Calculated values of density of states near the Fermi level and Fermi velocity across crystals that contain aluminium

The table below lists the density of states near the Fermi level and Fermi velocity of 18 crystals that contain aluminium, calculated with LDA in FLEUR MaX-R8.1. Before these calculations, all structures had been relaxed with PBE. The calculations do not produce the mean atomic mass, which is determined by the formula of each crystal.

| crystal | mean atomic mass (u) | DOS within 0.2 eV of the Fermi level (states/eV per atom) | mean Fermi velocity (×10⁵ m/s) |
|---|---|---|---|
| AlCu (NiAs type) | 45 | 0.43 | 9.517 |
| TaAlCo2 (P4/mmm) | 81 | 0.75 | 3.629 |
| AlInCu (half-Heusler) | 68 | 0.33 | 11.746 |
| Al2Tl (CdI2 type) | 86 | 0.45 | 11.410 |
| AlCu2Ir (Cmmm) | 87 | 0.57 | 4.125 |
| Al2Si (CdI2 type) | 27 | 0.41 | 13.195 |
| NbMn2Al (Heusler) | 57 | 0.85 | 2.244 |
| AlCo (R-3m) | 43 | 1.03 | 3.197 |
| TaAlCoRu (P4mm) | 92 | 0.58 | 2.833 |
| TiAl (CsCl type) | 37 | 1.25 | 2.589 |
| Sc2AlGa (Cmmm) | 47 | 0.58 | 3.096 |
| AlCu2Pt (Cmmm) | 87 | 0.38 | 6.550 |
| Al2In (I4/mmm) | 56 | 0.42 | 12.103 |
| Al3Pt (C2/m) | 69 | 0.33 | 7.963 |
| ScAl3 (Cu3Au type) | 31 | 0.33 | 7.089 |
| Al3Ir (C2/m) | 68 | 0.31 | 5.836 |
| AlSnAsSe (P4/mmm) | 75 | 0.26 | 9.409 |
| AlNiCuAu (F-43m) | 87 | 0.43 | 7.951 |

In terms of density of states near the Fermi level, the extremes are TiAl (1.25 states/eV per atom) and AlSnAsSe (0.26 states/eV per atom). As a rule, though not in every case, the density of states near the Fermi level is lower where the Fermi velocity is higher. For Al2Tl and Al3Ir the pattern is reversed: Al2Tl has the higher Fermi velocity (11.410 ×10⁵ m/s vs 5.836 ×10⁵ m/s) but the higher density of states near the Fermi level (0.45 states/eV per atom vs 0.31 states/eV per atom). The mean density of states near the Fermi level is 0.79 states/eV per atom among the 3 crystals that contain cobalt and 0.49 states/eV per atom among the rest.